### Table of formation energy, density and mean nearest-neighbour distance for crystals that contain copper

For 14 crystals that contain copper, formation energy, density and mean nearest-neighbour distance were calculated with LDA using SIESTA and are tabulated below. Volumes from LDA tend to be slightly too small, which makes the densities slightly too high.

\begin{tabular}{lrrrr}
\hline
crystal & structure & formation energy (eV/atom) & density (g/cm³) & mean nearest-neighbour distance (Å) \\
\hline
KCuF3 & cubic perovskite & -2.407 & 4.36 & 2.129 \\
Ca3Cu2Cl2O4 & I4/mmm & -2.400 & 4.29 & 2.201 \\
GaCuO2 & R3m & -1.319 & 5.96 & 1.888 \\
AlCuAgPt & Pmmm & -0.390 & 11.79 & 2.616 \\
Cu4I3Cl & P-43m & -0.320 & 5.78 & 2.408 \\
CuO2 & R-3m & -0.320 & 5.77 & 1.917 \\
Al2CuAsTe2 & I-4m2 & -0.306 & 4.94 & 2.495 \\
InCuSe2 & P3m1 & -0.276 & 5.91 & 2.433 \\
Zn4Ni3Cu & I4/mmm & -0.269 & 9.32 & 2.468 \\
CuRh2Te4 & spinel & -0.202 & 7.93 & 2.569 \\
Y3ScCu4 & Im-3m & -0.190 & 6.46 & 2.869 \\
Cu2PdSn & Heusler & -0.117 & 10.37 & 2.636 \\
CaCu5 & P6/mmm & -0.094 & 7.17 & 2.497 \\
NiCuRu & P3m1 & 0.190 & 10.65 & 2.475 \\
\hline
\end{tabular}

The mean nearest-neighbour distance is largest for Y3ScCu4 (2.869 Å) and smallest for GaCuO2 (1.888 Å). In most cases a crystal with a larger mean nearest-neighbour distance also has a higher formation energy. Compared with Zn4Ni3Cu, AlCuAgPt has the larger mean nearest-neighbour distance (2.616 Å against 2.468 Å), yet its formation energy of -0.390 eV/atom is lower than the -0.269 eV/atom of Zn4Ni3Cu. Likewise, CuRh2Te4 has a larger mean nearest-neighbour distance than NiCuRu (2.569 Å against 2.475 Å), and its formation energy (-0.202 eV/atom) is nonetheless lower than that of NiCuRu (0.190 eV/atom).